**Calculated elastic constant C11, elastic constant C13 and elastic constant C12 for crystals that contain carbon**

For 15 crystals that contain carbon, elastic constant C11, elastic constant C13 and elastic constant C12 were calculated with PBE in the unnamed code, and the table gives the results.

| crystal | C11 (GPa) | C13 (GPa) | C12 (GPa) |
|---|---|---|---|
| LiAgC12 (P6/mmm) | 604 | -1 | 99.12 |
| LiHgC12 (P6/mmm) | 576 | 0 | 93.62 |
| LiMgC12 (P6/mmm) | 870 | 11 | 142.06 |
| GePbC2 (P3m1) | 237 | 40 | 60.81 |
| Si3Ge2C (P3m1) | 146 | 41 | 54.82 |
| Si5C (P3m1) | 163 | 54 | 50.69 |
| Cd2AgCCl (P4/mmm) | 101 | 55 | 56.16 |
| SiSnC2 (P6_3mc) | 320 | 55 | 85.01 |
| Si14GeC (P-42m) | 163 | 61 | 60.11 |
| TiSi5C6 (P3m1) | 431 | 69 | 103.02 |
| Y2CN (R-3m) | 228 | 85 | 104.56 |
| ZrSiC2 (P3m1) | 270 | 97 | 90.74 |
| Hf2CN (P4/mmm) | 501 | 105 | 147.46 |
| ZrTiC2 (P4/mmm) | 443 | 107 | 133.54 |
| TiSiC2 (P-4m2) | 346 | 129 | 62.34 |

The highest elastic constant C12 is that of Hf2CN, at 147.46 GPa, and the lowest is that of Si5C, at 50.69 GPa. Elastic constant C11 and elastic constant C12 tend to rise together in this table. The tendency fails for TiSiC2 and Y2CN: elastic constant C11 346 GPa against 228 GPa, elastic constant C12 62.34 GPa against 104.56 GPa. The crystal with the higher elastic constant C11, TiSiC2, has the lower elastic constant C12.